# Exercise: density and band gap of crystals that contain oxygen

This exercise uses calculated data for 19 crystals that contain oxygen. The table gives density and band gap, obtained with PBEsol in VASP. The mean atomic mass is not a calculated result. It follows directly from the chemical formula.

| crystal | density (g/cm³) | mean atomic mass (u) | band gap (eV) |
|---|---|---|---|
| SmO (rock salt) | 9.1 | 83 | 0.00 |
| HfAl2PbO6 (Imm2) | 8.5 | 54 | 2.86 |
| InCuW2O8 (C2/c) | 8.1 | 56 | 0.70 |
| CaMg2Hg3O6 (C2/m) | 7.5 | 66 | 2.09 |
| Zr3HfO8 (Pm-3m) | 7.5 | 48 | 3.35 |
| ZrTiWMoO8 (Pm) | 6.6 | 46 | 0.00 |
| LaTi2SbO6 (Cm) | 6.1 | 45 | 0.00 |
| CaZrTiPbO6 (Pm) | 6.0 | 48 | 2.83 |
| Na2BiPO6 (R-3) | 5.9 | 38 | 0.64 |
| Mg2Bi2O7 (C2/m) | 5.9 | 53 | 0.50 |
| HfTi2NbO8 (C222) | 5.5 | 41 | 0.00 |
| HfTiV2O8 (C222) | 5.5 | 38 | 0.00 |
| Mg2GeTe2O2 (Cm) | 4.8 | 58 | 0.00 |
| MgGa2SiO6 (P-6m2) | 4.8 | 29 | 0.78 |
| Sr3CaO4 (Pm-3m) | 4.7 | 46 | 3.17 |
| TaVO5 (Cmcm) | 4.6 | 45 | 0.96 |
| GeSnO4 (P321) | 3.5 | 43 | 2.24 |
| Na2Li2TeO (R3m) | 3.0 | 34 | 0.96 |
| SiO2 (P6_322) | 2.1 | 20 | 5.51 |

The density ranges from 2.1 g/cm³ for SiO2 to 9.1 g/cm³ for SmO. So SmO has the highest value, and SiO2 has the lowest. A tendency appears when we sort by the mean atomic mass. As the mean atomic mass becomes higher, the density mostly becomes higher. An example against the trend is Mg2GeTe2O2 compared with ZrTiWMoO8. With 58 u against 46 u, Mg2GeTe2O2 has the higher mean atomic mass. Its density, however, is lower: 4.8 g/cm³ against 6.6 g/cm³. Compare Mg2GeTe2O2 with ZrTiWMoO8. The atoms of Mg2GeTe2O2 are heavier, yet Mg2GeTe2O2 is the less dense crystal. Its volume per atom is 20.33 Å³, while that of ZrTiWMoO8 is 11.43 Å³. Since density is mass over volume per atom, the larger volume explains the result.